**Crystals of space group P3m1 that contain nitrogen: lattice parameter a and density**

For this table we took 8 crystals of space group P3m1 that contain nitrogen and ran PBE+D3(BJ) calculations in GPAW 26.7.0 to get their lattice parameter a and density. Mean atomic mass was taken straight from the formula rather than from the calculations.

| crystal | a (Å) | density (g/cm³) | mean atomic mass (u) |
|---|---|---|---|
| SnNCl | 3.4037 | 5.1 | 56.1 |
| InAlN2 | 3.3105 | 5.4 | 42.5 |
| ZnGeN2 | 3.1876 | 5.9 | 41.5 |
| AlGa2P2N | 3.6639 | 3.9 | 40.4 |
| Ga3AlN4 | 3.2067 | 5.2 | 36.5 |
| AlB3SbN3 | 2.6874 | 4.9 | 27.9 |
| AlB3AsN3 | 2.6017 | 4.2 | 22.0 |
| AlB3PN3 | 2.5688 | 3.3 | 16.6 |

On the whole, lattice parameter a and mean atomic mass moved together here. Where the lattice parameter a was larger, the mean atomic mass was mostly higher. AlGa2P2N and InAlN2 were among the cases that broke the trend. With 3.6639 Å, AlGa2P2N had a lattice parameter a that was larger than the 3.3105 Å of InAlN2, and still its mean atomic mass of 40.4 u was lower than the 42.5 u of InAlN2.

Looking down the lattice parameter a column, AlGa2P2N came out on top with 3.6639 Å, while AlB3PN3 was at the other end with 2.5688 Å. Going down the group in the series AlB3PN3 2.5688 Å, AlB3AsN3 2.6017 Å, AlB3SbN3 2.6874 Å, the lattice parameter a rose at every step. We grouped together the 3 crystals that contain boron. Their lattice parameter a averaged 2.6193 Å, while the other crystals averaged 3.3545 Å.